### Calculated distance to the site's neighbours and change in volume per atom of point defects in crystals that contain rhenium

The table lists distance to the site's neighbours and change in volume per atom for 11 point defects in crystals that contain rhenium, calculated with r2SCAN in VASP.

```
crystal    crystal structure                      defect  mean distance to neighbours (Å)  change in volume (%)
Re3MoO12                Pmmm   V-doped, cell of 32 atoms                           1.8750                -0.291
ZrReSi                 P-62m  Sc-doped, cell of 27 atoms                           2.8665                -0.116
ReMoTe2S2               Imm2   P-doped, cell of 24 atoms                           2.3608                -0.035
ReMo3                 P4/mmm                    8.33% Ta                           2.7389                 0.765
NaReO4                I4_1/a                     12.5% N                           1.7993                 0.835
ReWO6                  Fm-3m  Ta-doped, cell of 32 atoms                           1.9531                 0.885
AgReO4                I4_1/a                    12.5% Pb                           2.5829                 1.204
ReO3               ReO3 type  Ta-doped, cell of 32 atoms                           1.9407                 1.283
Ba2MgReO6              Fm-3m                     16.7% N                           2.0508                 1.361
NbReSi                 P-62m                    16.7% Ge                           2.5053                 1.409
ReB2                P6_3/mmc   P-doped, cell of 24 atoms                           1.9820                 2.947
```

Here distance to the site's neighbours says little about change in volume per atom. Distance to the site's neighbours barely separates Ta-doped ReWO6 from P-doped ReB2 (1.9531 Å, 1.9820 Å). Change in volume per atom does: 0.885 % against 2.947 %. Distance to the site's neighbours ranges from 1.7993 Å for NaReO4 with 12.5% N to 2.8665 Å for Sc-doped ZrReSi. The 6 entries that contain oxygen average 2.0336 Å in distance to the site's neighbours, against 2.4907 Å for all other entries.